Calculated density and bulk modulus of crystals that contain silver

For each of 13 crystals that contain silver, density and bulk modulus are given. These were obtained with MACE-MPA-0, run in MACE.

| crystal | density (g/cm³) | bulk modulus (GPa) |
|---|---|---|
| LiAg2Sn (Heusler) | 7.707 | 58.53 |
| Al7Ag (Pmmm) | 3.714 | 81.48 |
| CuAg6Pt7 (Amm2) | 15.168 | 140.61 |
| Ni3CuAg2Sn2 (Pm) | 9.482 | 108.35 |
| AgAu2Pt (P2/m) | 16.756 | 142.10 |
| NbCoAgRh (Pmmm) | 10.177 | 190.27 |
| Ag3IBr2 (P-3m1) | 6.390 | 38.60 |
| Ag2PdSn (Pm) | 9.967 | 78.33 |
| Cu2AgPt (I-4m2) | 12.347 | 136.56 |
| AlInAg2Te4 (P222_1) | 5.399 | 37.24 |
| Na12CuAgAu2O8 (Amm2) | 3.671 | 37.17 |
| BaAgBi (P6_3/mmc) | 7.472 | 29.28 |
| Co2Ag5Pd2Sn3 (P3m1) | 9.760 | 91.42 |

A tendency is seen: as the density rises, the bulk modulus mostly rises with it. Against this trend, the bulk modulus of BaAgBi (29.28 GPa) is lower than that of Al7Ag (81.48 GPa), even though the density of BaAgBi (7.472 g/cm³) is higher than that of Al7Ag (3.714 g/cm³). The highest bulk modulus is found for NbCoAgRh (190.27 GPa), the lowest for BaAgBi (29.28 GPa).